## Maximum gap near the Fermi level and change in volume per atom for point defects in crystals that contain carbon

Using the unnamed code with r2SCAN, we calculated the maximum gap near the Fermi level and change in volume per atom of 12 point defects in crystals that contain carbon, and the results are collected in the table.

```json
[
  {"crystal": "SiC", "crystal structure": "P6_3mc", "defect": "4.17% Ge", "max. gap near the Fermi level (eV)": 0.709, "change in volume (%)": 3.55},
  {"crystal": "SrB2C2", "crystal structure": "I4/mcm", "defect": "Ga-doped, cell of 40 atoms", "max. gap near the Fermi level (eV)": 0.255, "change in volume (%)": 3.17},
  {"crystal": "AgCSN", "crystal structure": "C2/c", "defect": "Te-doped, cell of 32 atoms", "max. gap near the Fermi level (eV)": 2.574, "change in volume (%)": 3.07},
  {"crystal": "SrC2", "crystal structure": "I4/mmm", "defect": "Ba-doped, cell of 24 atoms", "max. gap near the Fermi level (eV)": 1.998, "change in volume (%)": 2.73},
  {"crystal": "C", "crystal structure": "diamond", "defect": "Co-doped, cell of 54 atoms", "max. gap near the Fermi level (eV)": 2.216, "change in volume (%)": 2.61},
  {"crystal": "Si5SnC6", "crystal structure": "P3m1", "defect": "P-doped, cell of 48 atoms", "max. gap near the Fermi level (eV)": 0.422, "change in volume (%)": 2.35},
  {"crystal": "Si7SnC8", "crystal structure": "F-43m", "defect": "3.12% As", "max. gap near the Fermi level (eV)": 1.443, "change in volume (%)": 2.15},
  {"crystal": "Mg2C", "crystal structure": "antifluorite", "defect": "2.5% Se", "max. gap near the Fermi level (eV)": 0.918, "change in volume (%)": 1.96},
  {"crystal": "MgCN2", "crystal structure": "P6_3/mmc", "defect": "In-doped, cell of 72 atoms", "max. gap near the Fermi level (eV)": 2.800, "change in volume (%)": 1.58},
  {"crystal": "CdCN2", "crystal structure": "R-3m", "defect": "Ge-doped, cell of 64 atoms", "max. gap near the Fermi level (eV)": 2.016, "change in volume (%)": 1.54},
  {"crystal": "TiSiC2", "crystal structure": "R3m", "defect": "Al-doped, cell of 28 atoms", "max. gap near the Fermi level (eV)": 1.578, "change in volume (%)": 1.21},
  {"crystal": "CaC2", "crystal structure": "C2/m", "defect": "Si-doped, cell of 72 atoms", "max. gap near the Fermi level (eV)": 1.370, "change in volume (%)": 1.12}
]
```

Comparing change in volume per atom with maximum gap near the Fermi level across the entries reveals no clear pattern. Among all entries, SiC with 4.17% Ge shows the largest change in volume per atom (3.55 %) and Si-doped CaC2 the smallest (1.12 %).